### Films that contain copper: mean nearest-neighbour distance, work function and density of states near the Fermi level

Listed below are 7 films that contain copper with their mean nearest-neighbour distance, work function and density of states near the Fermi level. The values were calculated in SIESTA at the optB88-vdW level.

| crystal | crystal structure | film | mean nearest-neighbour distance (Å) | work function (eV) | DOS within 0.2 eV of the Fermi level (states/eV per atom) |
|---|---|---|---|---|---|
| TiCoCu(001) | – | 9 Å, Co at the surface | 2.388 | 4.11 | 0.97 |
| NiCu(11-20) | R-3m | 6.2 Å | 2.423 | 4.36 | 1.26 |
| Fe2NiCu3(010) | – | 11 Å, Fe at the surface | 2.496 | 4.43 | 0.82 |
| NiCu5(010) | – | 11 Å, Cu at the surface | 2.504 | 4.65 | 0.39 |
| TiCu2(001) | – | 9 Å, Cu at the surface | 2.562 | 4.50 | 0.73 |
| Cu4PbSb(001) | – | 12 Å, Pb at the surface | 2.616 | 3.95 | 0.43 |
| Cu2Sb(001) | – | 12 Å, Sb at the surface | 2.621 | 4.65 | 0.39 |

Where the mean nearest-neighbour distance was larger, the density of states near the Fermi level was usually lower. One counterexample was Cu4PbSb(001), whose mean nearest-neighbour distance of 2.616 Å was larger than that of NiCu5(010), at 2.504 Å. Its density of states near the Fermi level, 0.43 states/eV per atom, was nevertheless higher than the 0.39 states/eV per atom found for NiCu5(010).